Silver-doped crystals: computed density of states near the Fermi level and substitution energy

The calculations covered 15 silver-doped crystals. They were done in VASP with PBE. The table records the density of states near the Fermi level and substitution energy for each.

```
crystal     crystal structure                                                               defect  DOS within 0.4 eV of the Fermi level (states/eV per atom)  substitution energy (eV)
Au3Pt5                 I4/mmm                                           Ag-doped, cell of 32 atoms                                                       0.92                      −0.2
Cd                        hcp                                           Ag-doped, cell of 36 atoms                                                       0.28                      −0.1
Al                        fcc                                           Ag-doped, cell of 36 atoms                                                       0.40                       0.1
Cu5Au2Pd               P4/mmm                                           Ag-doped, cell of 32 atoms                                                       0.29                       0.4
Cu2Sb                  P4/nmm  Ag-doped, −1.5% biaxial strain in the (001) plane, cell of 24 atoms                                                       0.31                       0.4
MgRuSn4                I4/mcm                                           Ag-doped, cell of 24 atoms                                                       0.24                       0.6
YNi2              cubic Laves                                           Ag-doped, cell of 24 atoms                                                       0.70                       0.7
SrZrGa4Pd4               P4mm                                           Ag-doped, cell of 30 atoms                                                       0.59                       1.1
ScNi2             cubic Laves                                           Ag-doped, cell of 24 atoms                                                       0.82                       1.1
CoCuSi4                  R-3m                                           Ag-doped, cell of 24 atoms                                                       0.29                       1.3
IrRu                     R-3m                                           Ag-doped, cell of 32 atoms                                                       1.01                       1.9
TiPt                     Pmma                                           Ag-doped, cell of 32 atoms                                                       1.04                       2.0
ZrTi3Si4                   Pm                                           Ag-doped, cell of 32 atoms                                                       0.47                       3.1
CoNi4Si10                Immm                                           Ag-doped, cell of 30 atoms                                                       0.27                       3.3
LiTi2O4                spinel                                           Ag-doped, cell of 28 atoms                                                       0.37                       4.2
```

The highest substitution energy belonged to Ag-doped LiTi2O4. It came to 4.2 eV. The lowest belonged to Ag-doped Au3Pt5, at −0.2 eV. Substitution energy and density of states near the Fermi level showed no clear relation in this table. Neutral defects were used. Each energy counted atoms as exchanged with the pure elements.